Each row of the table below is one of 13 point defects in crystals that contain palladium. The columns give the density of states near the Fermi level and distance to the site's neighbours, which we calculated with r2SCAN in VASP.

```
crystal       crystal structure                                           defect  DOS within 0.4 eV of the Fermi level (states/eV per atom)  mean distance to neighbours (Å)
SrPdAs                 P6_3/mmc                       Cd-doped, cell of 24 atoms                                                       0.42                             2.58
In3Ag2Au3Pd4               Imm2                                         16.7% Hg                                                       0.31                             2.92
PdPtSi2                  P2_1/m                                         6.25% Ge                                                       0.24                             2.66
SrPd2As2                 I4/mmm                        Y-doped, cell of 25 atoms                                                       0.38                             3.31
LaPd2As2                 I4/mmm                       Au-doped, cell of 25 atoms                                                       0.32                             2.64
In7Pd3                    Im-3m                       Sn-doped, cell of 40 atoms                                                       0.22                             2.76
HgPd                     P4/mmm                                           10% Au                                                       0.30                             2.96
Pd2Si                     P-62m                       Zn-doped, cell of 27 atoms                                                       0.28                             2.55
Pd4Pt2Si3                  Amm2                                         16.7% Sb                                                       0.20                             2.65
Pd2SiGe                  Pmc2_1                                         12.5% Bi                                                       0.29                             2.80
NiPd2PtSi4                 P4mm  25% Sb, −2.4% biaxial strain in the (001) plane                                                       0.40                             2.84
Pd3B                       Pnma                                            25% C                                                       0.40                             2.14
PdPb2                    I4/mcm                                         12.5% Pt                                                       0.44                             2.98
```

The highest density of states near the Fermi level in the table belonged to PdPb2 with 12.5% Pt, with 0.44 states/eV per atom, and the lowest to Pd4Pt2Si3 with 16.7% Sb, with 0.20 states/eV per atom. Sorting the crystals by density of states near the Fermi level did not put the distance to the site's neighbours in any clear order.